Band gaps for a set of crystals of space group R3m

LDA (VWN) calculations in FLEUR MaX-R8.1 gave the band gaps listed here for 12 crystals of space group R3m. Structures: relaxed with r2SCAN+D3(BJ) before these calculations. Mean atomic mass comes from the formula, not from the calculations.

```
crystal   mean atomic mass (u)  band gap (eV)
TiTe2                      101           0.00
TiSe2                       69           0.00
In2SeS                      85           0.38
BiSbS3                      85           0.46
Ga2SeS                      63           1.05
Al2SeS                      41           1.22
WSe2                       114           0.98
MgZnBrN                     46           1.20
TiS2                        37           0.00
GaInTeSe                    98           0.35
NbS2                        52           0.00
Sb2TeSe2                   106           0.43
```

Going down the group, the band gap falls throughout: Al2SeS 1.22 eV, Ga2SeS 1.05 eV, In2SeS 0.38 eV. These data show no clear trend of band gap with mean atomic mass. Band gaps from LDA (VWN) are usually smaller than measured ones.